# Density and mean nearest-neighbour distance of crystals of space group Pmn2_1, calculated values

The following table reports calculated density and mean nearest-neighbour distance for 11 crystals of space group Pmn2_1. The calculations were made with PBE, and CP2K 2026.2 was used throughout. The mean atomic mass given in the table is determined by the composition alone and does not derive from the calculations.

| crystal | density (g/cm³) | mean atomic mass (u) | mean nearest-neighbour distance (Å) |
|---|---|---|---|
| TiWO5 | 5.499 | 44.53 | 1.80 |
| HfWO5 | 7.332 | 63.19 | 1.89 |
| ZrWO5 | 5.740 | 50.72 | 1.90 |
| NbMoO4 | 5.973 | 42.14 | 2.00 |
| Co2SiGe | 7.274 | 54.65 | 2.31 |
| NbMoS4 | 4.683 | 52.85 | 2.42 |
| NiRuGe2 | 8.629 | 76.26 | 2.43 |
| TiRuSi2 | 6.045 | 51.28 | 2.47 |
| TiPdGe2 | 7.498 | 74.89 | 2.61 |
| Ag8SnSe6 | 6.665 | 97.03 | 2.62 |
| Ge2SnPb | 6.130 | 117.79 | 2.73 |

The highest density in the table belongs to NiRuGe2 (8.629 g/cm³). The lowest is that of NbMoS4 (4.683 g/cm³). A tendency is apparent: the density is mostly higher in those crystals where the mean atomic mass is higher. Compare NbMoS4 and NbMoO4: the mean atomic mass is higher for NbMoS4 (52.85 u against 42.14 u), whereas the density of NbMoS4 is lower (4.683 g/cm³ against 5.973 g/cm³). This does not follow the tendency. That NbMoS4 is less dense than NbMoO4 is explained by the volume per atom. The value for NbMoS4 is 18.74 Å³ and that for NbMoO4 is 11.72 Å³, which more than compensates for the heavier atoms of NbMoS4. The mean density is 7.383 g/cm³ for the 4 crystals that contain germanium, as against 5.991 g/cm³ for the rest of the table.